I ran PBEsol calculations in GPAW for 10 crystals that contain nickel, and the table gives the mean nearest-neighbour distance, Fermi velocity and density that came out of them. The mean atomic mass is not a result of the calculations. It follows from the formula.

```
crystal      structure  mean nearest-neighbour distance (Å)  mean Fermi velocity (×10⁵ m/s)  mean atomic mass (u)  density (g/cm³)
Fe2NiPt         I4/mmm                               2.5740                           4.378                  91.4            12.42
TaIn2Ni         I4/mmm                               2.8531                           2.017                 117.3            11.19
MnInNiPd         F-43m                               2.6641                           5.648                  83.7             9.55
MnCoNi            I4mm                               2.3971                           1.795                  57.5             8.94
CrFeNi2           P4mm                               2.4327                           2.794                  56.3             8.77
NiGe              R-3m                               2.4766                           4.271                  65.7             8.52
MgZnNi2        Heusler                               2.5210                           4.528                  51.8             6.97
NiSiAs    half-Heusler                               2.4383                           5.801                  53.9             6.02
ScNi         CsCl type                               2.7031                           6.098                  51.8             5.66
MgNi         CsCl type                               2.6046                           4.126                  41.5             5.07
```

A higher density usually goes with a higher mean atomic mass here. The tendency does not hold for Fe2NiPt and TaIn2Ni. The density of Fe2NiPt is 12.42 g/cm³ and that of TaIn2Ni is 11.19 g/cm³, but the mean atomic mass of Fe2NiPt, 91.4 u, is lower than the 117.3 u of TaIn2Ni.

TaIn2Ni is the less dense of the two although its atoms are heavier. The reason is that they take up more room, 17.41 Å³ per atom against 12.21 Å³ for Fe2NiPt. I find the highest density for Fe2NiPt, 12.42 g/cm³, and the lowest for MgNi, 5.07 g/cm³.